## Crystals of space group P-3m1 and their band gap, density and formation energy

We calculated band gap, density and formation energy for 9 crystals of space group P-3m1 with r2SCAN+D3(BJ), using VASP, and put the results in the table below. The mean atomic mass is fixed by the formula alone and isn't an output of the calculations.

| crystal | band gap (eV) | density (g/cm³) | formation energy (eV/atom) | mean atomic mass (u) |
|---|---|---|---|---|
| Mg2In2Te2Se3 | 1.6 | 5.0 | −0.92 | 86 |
| ZrSn3S8 | 0.9 | 4.2 | −0.85 | 59 |
| TiSn3Se4S4 | 0.5 | 5.0 | −0.71 | 71 |
| ZrWS4 | 0.0 | 5.6 | −1.21 | 67 |
| Al2CdSnO6 | 0.0 | 5.5 | −2.30 | 38 |
| In2CdSnO6 | 0.0 | 6.9 | −1.59 | 56 |
| Sb4SeS | 0.0 | 6.1 | −0.10 | 100 |
| ZrTi3Se8 | 0.0 | 5.3 | −1.36 | 72 |
| Sn2TeSe3 | 0.0 | 6.0 | −0.35 | 100 |

Sb4SeS has the highest formation energy here, −0.10 eV/atom. At the other end is Al2CdSnO6, with −2.30 eV/atom. Roughly speaking, crystals with a higher mean atomic mass tend to have a higher formation energy too. It doesn't hold for ZrTi3Se8 compared with ZrSn3S8. Its mean atomic mass is higher (72 u against 59 u), yet its formation energy, at −1.36 eV/atom, is lower than that of ZrSn3S8, at −0.85 eV/atom. Take the 5 crystals that contain selenium: mean formation energy −0.69 eV/atom. The others: mean formation energy −1.49 eV/atom.